### Crystals that contain gallium: density, formation energy and density of states near the Fermi level

Calculations with PW91 in VASP were performed for 10 crystals that contain gallium, and the resulting density, formation energy and density of states near the Fermi level are collected in the table below. The mean atomic mass in the table is not a result of the calculations but follows from the formula.

```json
[
  {"crystal": "CaAl2GaAs", "structure": "P3m1", "density (g/cm³)": 3.56, "formation energy (eV/atom)": -0.44, "DOS within 0.2 eV of the Fermi level (states/eV per atom)": 0.205, "mean atomic mass (u)": 47.7},
  {"crystal": "NbGa3", "structure": "I4/mmm", "density (g/cm³)": 7.78, "formation energy (eV/atom)": -0.29, "DOS within 0.2 eV of the Fermi level (states/eV per atom)": 0.163, "mean atomic mass (u)": 75.5},
  {"crystal": "GaCo", "structure": "CsCl type", "density (g/cm³)": 8.92, "formation energy (eV/atom)": -0.27, "DOS within 0.2 eV of the Fermi level (states/eV per atom)": 0.628, "mean atomic mass (u)": 64.3},
  {"crystal": "GaAuSe2", "structure": "P3m1", "density (g/cm³)": 6.59, "formation energy (eV/atom)": -0.24, "DOS within 0.2 eV of the Fermi level (states/eV per atom)": 0.283, "mean atomic mass (u)": 106.2},
  {"crystal": "Ga2InAsN2", "structure": "P3m1", "density (g/cm³)": 5.85, "formation energy (eV/atom)": -0.03, "DOS within 0.2 eV of the Fermi level (states/eV per atom)": 0.120, "mean atomic mass (u)": 59.5},
  {"crystal": "GaInBi2", "structure": "P4/mmm", "density (g/cm³)": 8.89, "formation energy (eV/atom)": 0.08, "DOS within 0.2 eV of the Fermi level (states/eV per atom)": 0.539, "mean atomic mass (u)": 150.6},
  {"crystal": "GaInSb2", "structure": "P4/mmm", "density (g/cm³)": 6.78, "formation energy (eV/atom)": 0.11, "DOS within 0.2 eV of the Fermi level (states/eV per atom)": 0.506, "mean atomic mass (u)": 107.0},
  {"crystal": "GaInAs2", "structure": "P4/mmm", "density (g/cm³)": 6.14, "formation energy (eV/atom)": 0.13, "DOS within 0.2 eV of the Fermi level (states/eV per atom)": 0.397, "mean atomic mass (u)": 83.6},
  {"crystal": "Ga3W", "structure": "I4/mmm", "density (g/cm³)": 10.45, "formation energy (eV/atom)": 0.18, "DOS within 0.2 eV of the Fermi level (states/eV per atom)": 0.746, "mean atomic mass (u)": 98.3},
  {"crystal": "GaInP2", "structure": "P4/mmm", "density (g/cm³)": 4.92, "formation energy (eV/atom)": 0.20, "DOS within 0.2 eV of the Fermi level (states/eV per atom)": 0.336, "mean atomic mass (u)": 61.6}
]
```

Crystals with a higher density of states near the Fermi level mostly have a higher density as well. An exception is found in GaInAs2 and NbGa3: GaInAs2 has the higher density of states near the Fermi level of the two (0.397 states/eV per atom against 0.163 states/eV per atom), yet its density is lower than that of NbGa3 (6.14 g/cm³ against 7.78 g/cm³).